The values of minimum direct gap, effective electron mass and effective hole mass shown here for 11 single layers that contain sulfur were obtained from calculations with GLLB-SC, run in GPAW 26.7.0. The crystal structures used here had been relaxed beforehand with PBE+D3(BJ).

```
crystal    minimum direct gap (eV)  electron mass (mₑ)  hole mass (mₑ)
GaS                            4.4                 0.6            4.09
Zr2PtSnS8                      1.9                 0.4            0.59
W2MoTeS5                       2.4                 0.5            0.53
HfS3                           2.1                 0.4            0.52
W2Se3S                         2.3                 0.4            0.45
W2SeS3                         2.5                 0.4            0.43
WS2                            2.6                 0.3            0.41
ZrS2                           3.0                 0.5            0.32
ZrHf3S8                        2.3                 0.5            0.30
HfS2                           3.3                 0.4            0.30
ZrHfSe2S2                      1.5                 0.4            0.23
```

The largest effective hole mass in the table belongs to GaS (4.09 mₑ), the smallest to ZrHfSe2S2 (0.23 mₑ). Within this set, there is no evident tendency linking effective electron mass with effective hole mass.